Calculations with PET-MAD-S 1.6, performed in UPET 0.3.1, provide the density and mean nearest-neighbour distance of 13 crystals of two elements, which are shown in the table. While the other quantities were calculated, the mean atomic mass is obtained simply from the formula.

| crystal | density (g/cm³) | mean atomic mass (u) | mean nearest-neighbour distance (Å) |
|---|---|---|---|
| SiGe (Iba2) | 4.264 | 50 | 2.373 |
| HfS2 (Pa-3) | 6.530 | 81 | 2.564 |
| InSb (I-4m2) | 7.130 | 118 | 3.036 |
| CdAs (rock salt) | 7.105 | 94 | 2.797 |
| Ge4Sn (C2/m) | 5.364 | 82 | 2.496 |
| ZrH (P4_2/mmc) | 5.820 | 46 | 2.048 |
| LaBi (CsCl type) | 8.641 | 174 | 3.515 |
| MgCu2 (I4/mmm) | 6.044 | 50 | 2.555 |
| Cu6Sn5 (C2/c) | 8.328 | 89 | 2.591 |
| Mg3Sn (Cu3Au type) | 3.599 | 48 | 3.150 |
| MgF2 (Pa-3) | 3.473 | 21 | 2.010 |
| InF3 (P321) | 4.044 | 43 | 2.066 |
| ZrO2 (rutile) | 5.303 | 41 | 2.105 |

The density ranges from 3.473 g/cm³ for MgF2 to 8.641 g/cm³ for LaBi. In general, the mean atomic mass is higher where the density is higher, with some exceptions. The comparison of ZrO2 with Mg3Sn runs against this pattern. Although ZrO2 has a higher density (5.303 g/cm³ versus 3.599 g/cm³), its mean atomic mass of 41 u is lower than that of Mg3Sn (48 u). Mg3Sn has heavier atoms than ZrO2, yet it is less dense. The reason is the volume per atom, which is 22.101 Å³ for Mg3Sn against 12.861 Å³ for ZrO2. The 3 crystals that contain magnesium have a mean density of 4.372 g/cm³, compared with 6.253 g/cm³ for the others.